The density of states near the Fermi level and surface energy of 8 films that contain carbon were computed with r2SCAN. VASP was used for all runs, and the table shows the results.

| crystal | crystal structure | film | DOS within 0.2 eV of the Fermi level (states/eV per atom) | surface energy (J/m²) |
|---|---|---|---|---|
| TiV2C2(11-20) | R-3m | 7.3 Å | 0.59 | 3.454 |
| NbVCO(11-20) | R3m | 6.1 Å | 0.53 | 2.474 |
| Sc3CoC4(100) | Immm | 8.5 Å | 0.53 | 2.395 |
| TaMoC2(11-20) | P-6m2 | 8.9 Å | 0.49 | 3.062 |
| V3Al2WC2(11-20) | P3m1 | 4.4 Å | 0.42 | 2.780 |
| HfTaNbC3(010) | Imm2 | 11.2 Å | 0.38 | 1.735 |
| Hf3Ti2C5(010) | Immm | 9.0 Å | 0.16 | 1.806 |
| Si3C(110) | Imm2 | 16.1 Å | 0.16 | 1.555 |

As a tendency, the density of states near the Fermi level is higher in crystals whose surface energy is higher. V3Al2WC2(11-20) and Sc3CoC4(100) break the tendency. With 2.780 J/m², V3Al2WC2(11-20) has a higher surface energy than Sc3CoC4(100), which has 2.395 J/m². Yet the density of states near the Fermi level of V3Al2WC2(11-20), 0.42 states/eV per atom, is lower than that of Sc3CoC4(100), 0.53 states/eV per atom. The mean surface energy is 2.903 J/m² for the 3 crystals that contain vanadium, and 2.111 J/m² for the others. At the top of the range in surface energy is TiV2C2(11-20), with 3.454 J/m². At the bottom is Si3C(110), with 1.555 J/m².